Below are 8 crystals of space group Imm2. Their shear modulus, maximum zone-centre phonon frequency without LO shift and volume per atom were computed at the PBEsol level with VASP.

```
crystal,shear modulus (GPa),"max. phonon at Γ, no LO shift (cm⁻¹)",volume per atom (Å³)
Zn5TeSe3S,28,291.29,22.8
In3As2P,28,305.10,27.3
Ga3As2P,46,353.79,21.8
Al2Ga2InAs5,37,373.90,23.8
Al3In2As4P,35,393.12,24.3
Al3As2P,41,417.05,22.1
Si9Pb,49,497.07,21.5
Al2B3As2P3,75,687.23,15.6
```

Compare any two crystals in the table. In most cases, the one with the higher shear modulus has the smaller volume per atom. Al3In2As4P and Zn5TeSe3S run against this tendency. Although Al3In2As4P has the higher shear modulus (35 GPa, compared with 28 GPa for Zn5TeSe3S), its volume per atom of 24.3 Å³ is larger than the 22.8 Å³ of Zn5TeSe3S. Of the crystals in the table, 3 contain indium. Their average shear modulus is 33 GPa. For the remaining crystals the average is 48 GPa.